Volume per atom and net spin moment per atom for a set of crystals of two elements

For 8 crystals of two elements, the volume per atom and net spin moment per atom were calculated with PBEsol using VASP, and the results are collected in the table below.

```
crystal,structure,volume per atom (Å³),net moment per atom (μB)
Co7Ir3,P3m1,11.8,1.1
GdAs,NiAs type,25.4,3.5
Co2Ir,I4/mmm,11.7,0.0
Co12W,Im-3,11.2,1.3
VO2,Pbca,10.0,0.3
FeSi,P6_3/mmc,14.9,0.6
GdGa,CsCl type,22.4,3.6
PrB6,Pm-3m,9.8,0.3
```

In most cases, a larger net spin moment per atom is accompanied by a larger volume per atom. Compared with FeSi, Co12W has the larger net spin moment per atom (1.3 μB against 0.6 μB) and nevertheless the smaller volume per atom (11.2 Å³ against 14.9 Å³), contrary to the tendency. Of the crystals in the table, GdAs has the largest volume per atom (25.4 Å³) and PrB6 the smallest (9.8 Å³).